**Calculated maximum shift of a host atom and outward shift of the neighbours of niobium vacancies**

The following table gives maximum shift of a host atom and outward shift of the neighbours for 8 niobium vacancies. The values were obtained from PET-OMat-S+D3(BJ) calculations performed with UPET 0.3.1.

\begin{tabular}{lrrrr}
\hline
crystal & crystal structure & defect & max. shift of a host atom (Å) & mean outward shift of neighbours (Å) \\
\hline
NbFeSb & half-Heusler & Nb vacancy, cell of 23 atoms & 0.1 & 0.04 \\
Nb2AsP & Cm & Nb vacancy (site 1 of 4), cell of 23 atoms & 0.1 & -0.06 \\
LiNbS2 & P6\_3/mmc & Nb vacancy, cell of 31 atoms & 0.1 & -0.02 \\
NaNbO3 & R-3 & Nb vacancy, cell of 39 atoms & 0.3 & 0.22 \\
NbSbO5 & Cc & Nb vacancy, cell of 27 atoms & 0.4 & 0.09 \\
NbS2Cl2 & C2/m & Nb vacancy, cell of 29 atoms & 0.4 & -0.02 \\
Li2TaNbO6 & R3 & Nb vacancy, cell of 39 atoms & 0.5 & 0.28 \\
LiNbO3 & R3c & Nb vacancy, cell of 39 atoms & 0.5 & 0.25 \\
\hline
\end{tabular}

In general, the maximum shift of a host atom is larger where the outward shift of the neighbours is larger, although the trend is not strict. The tendency does not hold for the Nb vacancy in NbFeSb and the Nb vacancy in NbS2Cl2. Although the Nb vacancy in NbFeSb has a larger outward shift of the neighbours (0.04 Å, against -0.02 Å for the Nb vacancy in NbS2Cl2), its maximum shift of a host atom of 0.1 Å is smaller than the 0.4 Å of the Nb vacancy in NbS2Cl2. The outward shift of the neighbours ranges from -0.06 Å for the Nb vacancy in Nb2AsP to 0.28 Å for the Nb vacancy in Li2TaNbO6.